For 7 crystals that contain oxygen, PBE calculations in Quantum ESPRESSO yield the net spin moment per atom, volume per atom and band gap shown in the table.

```
crystal	net moment per atom (μB)	volume per atom (Å³)	band gap (eV)
Cr2BiSbO6 (R3)	0.600	12.9	0.216
La2AlFeO6 (C2/m)	0.500	11.9	0.671
TiCrO3 (R32)	0.400	10.1	0.000
TiVO4 (P2_1/m)	0.167	16.4	0.239
AlInCuO4 (R3m)	0.142	11.5	0.000
MgMn2O4 (Cmcm)	0.000	9.8	0.360
CoO (Cmc2_1)	0.000	11.3	0.000
```

The net spin moment per atom gives no useful indication of the band gap here.